### Computed density of states near the Fermi level and substitution energy of tungsten-doped crystals

The density of states near the Fermi level and substitution energy of 8 tungsten-doped crystals were calculated with PBEsol in GPAW 26.7.0 and are listed below.

| crystal | crystal structure | defect | DOS within 0.4 eV of the Fermi level (states/eV per atom) | substitution energy (eV) |
|---|---|---|---|---|
| Nb3Al | Pm-3n | W-doped, cell of 32 atoms | 1.231 | 0.235 |
| HfCo | CsCl type | W-doped, cell of 32 atoms | 0.952 | 1.589 |
| ScCd3 | P6_3/mmc | W-doped, cell of 24 atoms | 0.541 | 3.483 |
| HfTi3Si4 | Pm | W-doped, cell of 32 atoms | 0.407 | 1.626 |
| ZrHfTiN3 | P3m1 | W-doped, cell of 24 atoms | 0.355 | 3.635 |
| TaNb2CN2 | P-6m2 | W-doped, cell of 24 atoms | 0.337 | 0.487 |
| Ti2ReB2 | P4/mbm | W-doped, cell of 30 atoms | 0.309 | 0.885 |
| HfTiC2 | P4/mmm | W-doped, cell of 32 atoms | 0.204 | 1.069 |

Range of the density of states near the Fermi level: from 0.204 states/eV per atom for W-doped HfTiC2 to 1.231 states/eV per atom for W-doped Nb3Al. Sorting by substitution energy gives no clear order in the density of states near the Fermi level. For the 4 crystals that contain titanium, the density of states near the Fermi level averages 0.319 states/eV per atom. For the remaining crystals it averages 0.765 states/eV per atom. All defects are taken as neutral. The energies refer to exchange of atoms with the pure elements.